# Crystals of space group Pmmn that contain oxygen: calculated minimum direct gap, density and mean nearest-neighbour distance

Below are the minimum direct gap, density and mean nearest-neighbour distance for 8 crystals of space group Pmmn that contain oxygen. All values come from r2SCAN+rVV10 calculations that I ran in the unnamed code.

| crystal | minimum direct gap (eV) | density (g/cm³) | mean nearest-neighbour distance (Å) |
|---|---|---|---|
| MgCo2O4 | 1.469 | 5.2 | 1.906 |
| Ta2O5 | 3.467 | 7.6 | 1.904 |
| Nb2O5 | 3.420 | 4.5 | 1.856 |
| V2O5 | 2.367 | 3.5 | 1.687 |
| HfTiO4 | 2.701 | 7.8 | 1.973 |
| ZrHfO4 | 4.775 | 8.3 | 2.067 |
| CaCo2O4 | 1.767 | 5.0 | 1.946 |
| CdCo2O4 | 1.220 | 6.7 | 1.937 |

The mean nearest-neighbour distance ranges from 1.687 Å for V2O5 to 2.067 Å for ZrHfO4. Sorting the table by mean nearest-neighbour distance puts most crystals in a similar order by density, so a larger mean nearest-neighbour distance usually means a higher density. An example against the trend: CaCo2O4 has a larger mean nearest-neighbour distance than Ta2O5, 1.946 Å compared with 1.904 Å, and still a lower density, 5.0 g/cm³ compared with 7.6 g/cm³. The series V2O5 1.687 Å, Nb2O5 1.856 Å, Ta2O5 1.904 Å changes one element down a group of the periodic table, and each step raises the mean nearest-neighbour distance.